### Crystals of three elements: net spin moment per atom and density of states near the Fermi level

For 16 crystals of three elements I have computed the net spin moment per atom and density of states near the Fermi level with TPSS, using VASP. The results are collected in the table below. Before these calculations, I relaxed the structures with a different method, PBE. The mean atomic mass in the table is not a result of the calculations. It follows directly from the chemical formula.

```
crystal          structure  net moment per atom (μB)  mean atomic mass (u)  DOS within 0.2 eV of the Fermi level (states/eV per atom)
SmRuSi              P4/nmm                       2.0                  93.2                                                       2.16
ZnFe6Sn               P2/m                       1.9                  64.9                                                       0.67
MnCo2Si            Heusler                       1.2                  50.2                                                       0.31
Fe4S3O3                R32                       1.1                  36.8                                                       0.74
LiMnO2                 R3m                       1.0                  23.5                                                       0.61
FeNi6Pt               Pmm2                       0.9                  75.4                                                       1.28
FePdRh2               P4mm                       0.7                  92.0                                                       1.35
CoCuAg2                R3m                       0.4                  84.6                                                       0.61
CaOsS3    cubic perovskite                       0.4                  65.3                                                       0.79
TiAlSb2              P-4m2                       0.2                  79.6                                                       0.81
Co6WMo               P-6m2                       0.2                  79.2                                                       0.65
TiAlP2               P-4m2                       0.2                  34.2                                                       0.71
Co6WMo              P4/mmm                       0.2                  79.2                                                       0.56
Al3Co2Ni             P-3m1                       0.2                  42.9                                                       0.34
VNi2Sn             Heusler                       0.1                  71.8                                                       1.14
Al5Co4Ni              P4/m                       0.1                  42.9                                                       0.46
```

I have separated the 4 crystals that contain aluminium from the rest. Their mean net spin moment per atom is 0.2 μB, against 0.8 μB for the others. I have looked for a pattern linking net spin moment per atom and density of states near the Fermi level in these data and found none that is clear.